Below are 8 point defects in crystals that contain oxygen. For each one the change in volume per atom, maximum gap near the Fermi level and distance to the site's neighbours were calculated with r2SCAN+rVV10, using the unnamed code.

```
crystal,crystal structure,defect,change in volume (%),max. gap near the Fermi level (eV),mean distance to neighbours (Å)
Mg2SiO4,spinel,"Sb-doped, cell of 56 atoms",3.6,1.618,2.303
Si2N2O,Cmc2_1,25% Ru,6.6,1.054,1.925
SrTiO3,I4/mcm,"Y-doped, cell of 40 atoms",-0.8,2.636,2.672
MoO3,Pnma,25% Zr,0.1,0.867,2.022
ScTaO4,P2/c,"Pb-doped, cell of 24 atoms",3.5,2.289,2.281
Zn2GaNO2,Cmc2_1,"Pb-doped, cell of 36 atoms",3.2,0.589,2.212
SrWO4,I4_1/a,10% Lu,-2.3,4.610,2.368
SrO2,Cmcm,6.25% Ba,1.3,2.941,2.635
```

SrWO4 with 10% Lu has the largest maximum gap near the Fermi level in the table, 4.610 eV. The smallest maximum gap near the Fermi level belongs to Pb-doped Zn2GaNO2, with 0.589 eV. Crystals with a larger maximum gap near the Fermi level mostly have a larger distance to the site's neighbours as well. Si2N2O with 25% Ru has a larger maximum gap near the Fermi level than Pb-doped Zn2GaNO2 (1.054 eV against 0.589 eV). Yet its distance to the site's neighbours is smaller: 1.925 Å against 2.212 Å. Split the table in two. The 3 crystals that contain strontium have a mean maximum gap near the Fermi level of 3.396 eV. The rest have 1.283 eV.